## Point defects in crystals that contain arsenic compared by outward shift of the neighbours and maximum shift of a host atom

We calculated the outward shift of the neighbours and maximum shift of a host atom of 8 point defects in crystals that contain arsenic. The method was PET-OMat-S, and the runs were done in UPET 0.3.1.

| crystal | crystal structure | defect | mean outward shift of neighbours (Å) | max. shift of a host atom (Å) |
|---|---|---|---|---|
| Ga3InAs4 | P-43m | In vacancy, cell of 31 atoms | −0.32 | 0.325 |
| Ga2AsN | P3m1 | N vacancy, cell of 35 atoms | −0.25 | 1.765 |
| Al3Ga5As8 | Cm | As vacancy (site 5 of 8), cell of 31 atoms | −0.19 | 0.593 |
| Al3Ga3SbAs5 | P3m1 | Al vacancy (site 2 of 3), cell of 35 atoms | −0.14 | 0.310 |
| Al3SbAs2 | Imm2 | Sb vacancy, cell of 29 atoms | −0.13 | 0.659 |
| In4As3P | R3m | P-on-As antisite (site 1 of 3), cell of 32 atoms | −0.06 | 0.078 |
| Ga3AsP2 | P3m1 | As-on-P antisite (site 2 of 2), cell of 24 atoms | 0.06 | 0.069 |
| Ca2AsCl | P3m1 | Cl vacancy, cell of 35 atoms | 0.13 | 0.168 |

Put the outward shift of the neighbours next to the maximum shift of a host atom. Where the outward shift of the neighbours is larger, the maximum shift of a host atom is mostly smaller. The Sb vacancy in Al3SbAs2 and the In vacancy in Ga3InAs4 break the pattern. The outward shift of the neighbours of the Sb vacancy in Al3SbAs2 is larger: −0.13 Å against −0.32 Å. But its maximum shift of a host atom is larger: 0.659 Å against 0.325 Å. 5 of the crystals contain gallium. Their average outward shift of the neighbours comes to −0.17 Å. The other crystals average −0.02 Å. In the table, the Cl vacancy in Ca2AsCl has the largest outward shift of the neighbours. That value is 0.13 Å. At the other end sits the In vacancy in Ga3InAs4, with −0.32 Å.